Mean nearest-neighbour distance, Poisson's ratio and Debye temperature of crystals of space group Pc

For 13 crystals of space group Pc, the mean nearest-neighbour distance, Poisson's ratio and Debye temperature given here were calculated with MACE-MPA-0, using MACE.

| crystal | mean nearest-neighbour distance (Å) | Poisson's ratio | elastic Debye temperature (K) |
|---|---|---|---|
| Li2GeSnN2O2 | 1.88 | 0.241 | 455 |
| ZrGeO4 | 1.88 | 0.312 | 530 |
| TiVO4 | 1.90 | 0.293 | 632 |
| Y3InO6 | 2.22 | 0.322 | 439 |
| Si6GeSn4C | 2.27 | 0.331 | 265 |
| Zn2SiGeP4 | 2.31 | 0.288 | 403 |
| Li2MgSnS4 | 2.43 | 0.289 | 298 |
| ZrVS4 | 2.45 | 0.345 | 338 |
| Cd2GeSnAsP3 | 2.46 | 0.350 | 222 |
| Mn2Fe2CoNiPt2 | 2.53 | 0.291 | 341 |
| Zn2SiGeSb4 | 2.63 | 0.333 | 205 |
| In4As3P | 2.63 | 0.325 | 228 |
| RbKSnI6 | 3.09 | 0.383 | 68 |

As a rule, though with some exceptions, the crystals with the larger mean nearest-neighbour distances have the lower Debye temperatures. For Mn2Fe2CoNiPt2 (mean nearest-neighbour distance 2.53 Å, Debye temperature 341 K) and Si6GeSn4C (mean nearest-neighbour distance 2.27 Å, Debye temperature 265 K), the tendency fails: the larger mean nearest-neighbour distance belongs to Mn2Fe2CoNiPt2, yet its Debye temperature is higher. These results do not establish that every crystal listed can be made. Some of them are known only from calculations.